Crystals that contain antimony: density and mean nearest-neighbour distance

The table lists density and mean nearest-neighbour distance for 11 crystals that contain antimony, calculated with WC in Quantum ESPRESSO 7.5. Mean atomic mass is not a calculated result. It follows from the formula.

| crystal | structure | mean atomic mass (u) | density (g/cm³) | mean nearest-neighbour distance (Å) |
|---|---|---|---|---|
| CsK2Sb | Heusler | 83.2 | 3.5 | 3.7046 |
| KSb2 | cubic Laves | 94.2 | 5.0 | 3.4013 |
| SnSb | rock salt | 120.2 | 7.1 | 3.0448 |
| CuAuBiSb | P3m1 | 147.8 | 11.1 | 2.6989 |
| NaSbS2 | P4/mmm | 52.2 | 4.1 | 2.6887 |
| LiAgSnSbAs | Pmm2 | 86.0 | 5.8 | 2.6653 |
| AlSb | wurtzite | 74.4 | 4.2 | 2.6623 |
| MnCuSb | half-Heusler | 80.1 | 7.4 | 2.5929 |
| AlGaSbP | P3m1 | 62.4 | 4.2 | 2.4482 |
| Ga3SbN4 | P-43m | 48.4 | 6.1 | 2.0212 |
| PbSbAsO6 | P312 | 55.5 | 6.7 | 1.9563 |

CsK2Sb has the largest mean nearest-neighbour distance, 3.7046 Å. PbSbAsO6 has the smallest, 1.9563 Å. A higher mean atomic mass generally goes with a larger mean nearest-neighbour distance, though not in every case. CuAuBiSb and CsK2Sb go against this tendency. CuAuBiSb has the higher mean atomic mass (147.8 u against 83.2 u), yet its mean nearest-neighbour distance is smaller: 2.6989 Å against 3.7046 Å. Comparing MnCuSb with NaSbS2 gives a further exception. With 80.1 u, the mean atomic mass of MnCuSb is higher than the 52.2 u of NaSbS2, but the mean nearest-neighbour distance of MnCuSb is smaller: 2.5929 Å versus 2.6887 Å.